# Worked example with crystals that contain aluminium: Drude plasma energy and density

In this example, the unnamed code and r2SCAN were used to calculate the Drude plasma energy and density for 19 crystals that contain aluminium, and the results are collected in the table below.

| crystal | Drude plasma energy (eV) | density (g/cm³) |
|---|---|---|
| ScAl (CsCl type) | 3.65 | 3.123 |
| CaAl2Ga2 (P-3m1) | 5.01 | 3.469 |
| Al3Cu2 (P-3m1) | 6.19 | 4.753 |
| TiNbAl2 (I4/mmm) | 4.74 | 4.959 |
| AlCu (Pmma) | 5.76 | 5.786 |
| TiAlCoCu (P4mm) | 4.12 | 6.411 |
| Ti3Al2W (P4/mmm) | 2.80 | 6.556 |
| Al4CuPt (I422) | 6.94 | 6.653 |
| AlCu3 (Fm-3m) | 9.28 | 7.471 |
| HfTaAl4 (F-43m) | 4.31 | 7.946 |
| Al3NiCuPt (Amm2) | 6.62 | 8.261 |
| Hf2Al3Rh (R-3m) | 4.06 | 8.992 |
| AlRu2Mo (Heusler) | 3.88 | 9.605 |
| Al3PtRu2 (P4/mmm) | 5.60 | 9.771 |
| TiAlCuIr (F-43m) | 3.91 | 9.863 |
| TaAlCoRu (P4mm) | 3.59 | 11.084 |
| TaAlRu2 (P4/mmm) | 3.43 | 11.701 |
| AlAgPtRu (F-43m) | 5.18 | 12.076 |
| AlPt (R-3m) | 7.26 | 12.463 |

Looking down the column, AlCu3 has the highest Drude plasma energy in the table (9.28 eV), while Ti3Al2W has the lowest (2.80 eV). It is worth checking whether Drude plasma energy and density are related. For these crystals, no clear link can be seen. Calculations of this kind do not tell us whether all of these crystals can be made, and some of them exist only on paper.